This table gives computed formation energy, net spin moment per atom, lattice parameter a and band gap on the k-point mesh for 10 crystals of space group P3_1. The calculations used PBE+U as implemented in VASP. A gap below 0.1 eV counts as zero.

```
crystal   formation energy (eV/atom)  net moment per atom (μB)  a (Å)  gap on the k-point mesh (eV)
Li2VOF5                       -2.956                       0.0   4.96                           2.9
LaMnBO5                       -2.768                       0.4   7.06                           0.9
VCoOF5                        -2.604                       0.4   5.32                           1.8
VPbBO5                        -2.342                       0.0   7.36                           3.0
CrHg2OF5                      -1.999                       0.3   5.73                           1.3
FeCu2OF5                      -1.909                       0.3   5.09                           0.5
GdGeBO5                       -2.948                       0.9   6.91                           3.8
VMnO2F4                       -2.611                       0.5   5.22                           1.4
VCoO2F4                       -2.296                       0.2   5.31                           1.7
VFeO2F4                       -2.461                       0.2   5.32                           2.0
```

At 7.36 Å, VPbBO5 shows the largest lattice parameter a of the set. Li2VOF5 shows the smallest, with 4.96 Å. The lattice parameter a and the band gap on the k-point mesh show no clear relation in this table. We separate the 3 crystals that contain boron from the rest. Their mean lattice parameter a is 7.11 Å, against 5.28 Å for the others.